## Poisson's ratio, Young's modulus and longitudinal speed of sound of crystals that contain lanthanum

We ran PET-OMat-S calculations in UPET on 14 crystals that contain lanthanum, and what you see in the table are the resulting Poisson's ratio, Young's modulus and longitudinal speed of sound. Unlike the other values, the mean atomic mass doesn't come from a calculation. The formula fixes it.

```
crystal     structure  Poisson's ratio  Young's modulus (GPa)  longitudinal speed of sound (km/s)  mean atomic mass (u)
LaPr3Mg8        P-4m2           0.3205                     38                               3.820                  63.0
LaIn        CsCl type           0.3567                     40                               3.126                 126.9
LaSn2Pb        P4/mmm           0.3208                     54                               3.049                 145.9
La2Ga3In9          Cm           0.3002                     56                               3.315                 108.6
LaIn2Ni          Cmmm           0.3289                     70                               3.754                 106.8
La4CdS6O       P6_3mc           0.3178                     73                               4.429                  73.0
La3LuS4         Pm-3m           0.3374                     78                               4.381                  90.0
LaGdPt2Bi2      P-4m2           0.3078                     94                               3.398                 184.0
LaCoNiGe2      P4/nmm           0.3225                    110                               4.544                  80.4
La2MoO6         P-31m           0.3666                    113                               5.817                  52.2
La2AlGaNi8      P-6m2           0.3138                    140                               5.006                  70.3
LaCuPt4          Cmmm           0.3301                    158                               3.967                 163.8
LaYCo6Sn4      P6/mmm           0.2536                    172                               5.038                  88.0
LaPdPt4          Cmmm           0.3197                    176                               4.094                 170.9
```

Among these crystals, LaPdPt4 has the highest Young's modulus, 176 GPa, while LaPr3Mg8 has the lowest, 38 GPa. Now compare longitudinal speed of sound with Young's modulus: crystals with a higher longitudinal speed of sound mostly have a higher Young's modulus too.

Not every crystal fits, though. La2MoO6 has a longitudinal speed of sound of 5.817 km/s against 4.094 km/s for LaPdPt4, but its Young's modulus, at 113 GPa, is lower than the 176 GPa of LaPdPt4. For the Young's modulus, the 3 crystals that contain platinum give a mean of 143 GPa, and all the others a mean of 86 GPa.